Band gap on the k-point mesh, formation energy and volume per atom computed for a set of crystals that contain bismuth

Below are the calculated band gap on the k-point mesh, formation energy and volume per atom of 10 crystals that contain bismuth. The calculations used PBE+U as implemented in VASP. A gap below 0.1 eV counts as zero.

```
crystal,structure,gap on the k-point mesh (eV),formation energy (eV/atom),volume per atom (Å³)
Mn3Cu2BiO8,P31c,0.00,-1.579,12.4
CoBi2O6,P1,0.00,-1.342,13.1
Mn2AgBiO4,P4/nmm,0.51,-1.405,17.1
NaCo2BiO6,P4mm,0.52,-1.294,12.8
Ni3PtBi2O8,P-1,1.39,-1.218,12.9
VBiO2F2,C2/c,2.07,-2.536,14.6
Cr3Bi2SbO9,C2/m,2.17,-1.975,12.3
GdFe4Bi3O12,Pm,2.26,-1.961,12.2
CrAl7Bi4O18,P2,2.50,-2.772,12.5
Na2NiBiF7,Ima2,4.14,-2.745,14.9
```

On the whole, formation energy and band gap on the k-point mesh move in opposite directions here: where the formation energy is higher, the band gap on the k-point mesh is mostly smaller. A departure from this pattern is seen for Ni3PtBi2O8 and Mn3Cu2BiO8. Their formation energies are -1.218 eV/atom and -1.579 eV/atom, so Ni3PtBi2O8 has the higher formation energy, but the band gaps on the k-point mesh are 1.39 eV and 0.00 eV, so the band gap on the k-point mesh of Ni3PtBi2O8 is larger. Likewise, GdFe4Bi3O12 has the higher formation energy when set against VBiO2F2, at -1.961 eV/atom versus -2.536 eV/atom, while its band gap on the k-point mesh, at 2.26 eV, is larger than the 2.07 eV of VBiO2F2.